The table lists minimum direct gap and surface energy for 11 films that contain mercury. All values were calculated with PBEsol in GPAW 26.7.0.

| crystal | crystal structure | film | minimum direct gap (eV) | surface energy (J/m²) |
|---|---|---|---|---|
| ZnCd2Hg2S5(010) | Cm | 4.1 Å | 1.8 | 0.296 |
| CsYHgSe3(110) | Cmcm | 4.1 Å | 2.0 | 0.471 |
| Hg3Te2Se(11-20) | P3m1 | 9.1 Å | 0.6 | 0.165 |
| Cd5HgTe3Se3(010) | Cm | 13.4 Å | 0.8 | 0.274 |
| MgHgSe2(11-20) | R3m | 8.6 Å | 1.4 | 0.335 |
| CdHgS2(11-20) | P3m1 | 4.1 Å | 1.9 | 0.267 |
| MgCd2HgSe4(010) | Cm | 8.6 Å | 1.4 | 0.334 |
| K4HgP2(11-20) | R-3m | 14.0 Å | 0.6 | 0.313 |
| MgHg2Te3(100) | I-4m2 | 6.9 Å | 1.1 | 0.260 |
| MgHgTeSe(11-20) | P3m1 | 4.4 Å | 2.1 | 0.220 |
| Hg2P3Cl(001) | C2/c | 11.2 Å | 0.4 | 0.628 |

MgHgTeSe(11-20) has the largest minimum direct gap in the table, 2.1 eV. The smallest minimum direct gap belongs to Hg2P3Cl(001), with 0.4 eV. In this table, the surface energy does not follow the minimum direct gap in any clear way.